This log entry collects the band gap and ionisation energy of 8 films that contain antimony, calculated at the LDA level in SIESTA. The geometries used here come from an earlier relaxation with PBEsol.

```
crystal,crystal structure,film,band gap (eV),ionisation energy (eV)
In3SbAs2(11-20),P3m1,4.4 Å,1.4,5.11
In5SbAs4(100),I-4m2,4.4 Å,1.2,4.97
AlGaInSb3(11-20),P3m1,4.4 Å,1.2,5.00
GaInSbN(11-20),P3m1,3.9 Å,1.4,5.02
BaCd2Sb2(10-11),P-3m1,7.3 Å,0.7,3.81
Li4CuAuSb2(11-20),R3m,4.5 Å,0.2,3.14
Ga5SbP4(100),I-4m2,7.9 Å,0.5,4.69
AlGaIn2Sb4(11-20),P3m1,11.2 Å,0.9,4.83
```

In3SbAs2(11-20) has the highest ionisation energy of the set, 5.11 eV, while the lowest ionisation energy is that of Li4CuAuSb2(11-20), 3.14 eV. On the whole, ionisation energy and band gap rise together. Where the ionisation energy is higher, the band gap is mostly larger too.

An exception is Ga5SbP4(100) against BaCd2Sb2(10-11). Its ionisation energy is higher (4.69 eV against 3.81 eV), yet its band gap is smaller (0.5 eV against 0.7 eV). Among the 5 crystals that contain indium, the mean ionisation energy comes to 4.99 eV, while the others have a mean of 3.88 eV.